**Data set on nitrogen vacancies, with defect formation energy and density of states near the Fermi level**

The table lists defect formation energy and density of states near the Fermi level for 12 nitrogen vacancies, all calculated with PBEsol in Quantum ESPRESSO 7.5.

```
crystal,crystal structure,defect,defect formation energy (eV),DOS within 0.4 eV of the Fermi level (states/eV per atom)
Zr3HfCN3,R3m,"N vacancy (site 1 of 3), cell of 31 atoms",3.233,0.27
TaNbN2,Pmma,"N vacancy (next to 4 Nb and 2 Ta), cell of 31 atoms",3.106,0.28
Zr5CN4,R-3m,"N vacancy (site 2 of 2), cell of 29 atoms",3.419,0.31
Ti5C2N3,C2/m,"N vacancy (site 2 of 2), cell of 29 atoms",2.781,0.32
WN,P6_3/mmc,"N vacancy, cell of 31 atoms",1.352,0.35
Zr3HfNbN5,Cm,"N vacancy (next to 1 Hf and 5 Zr), cell of 29 atoms",3.595,0.36
TiN,NiAs type,"N vacancy, cell of 47 atoms",2.703,0.38
HfTi2N3,I4/mmm,"N vacancy (next to 4 Hf and 2 Ti), cell of 29 atoms",3.387,0.39
ZrTi2N3,P-3m1,"N vacancy (next to 6 Ti), cell of 23 atoms",2.973,0.42
Ta6CN2,P312,"N vacancy (site 1 of 2), cell of 26 atoms",4.086,0.44
Ti2AlN,Cmcm,"N vacancy, −0.5% biaxial strain in the (10-10) plane, cell of 31 atoms",5.058,0.54
Zr3N2,R-3c,"N vacancy, cell of 29 atoms",0.025,0.56
```

At the top of the range in defect formation energy stood the N vacancy in Ti2AlN with 5.058 eV, and at the bottom the N vacancy in Zr3N2 with 0.025 eV. The defect formation energy and the density of states near the Fermi level did not follow each other in any clear way here.

Defect energies are for neutral defects, with atoms taken from or given to the pure elements.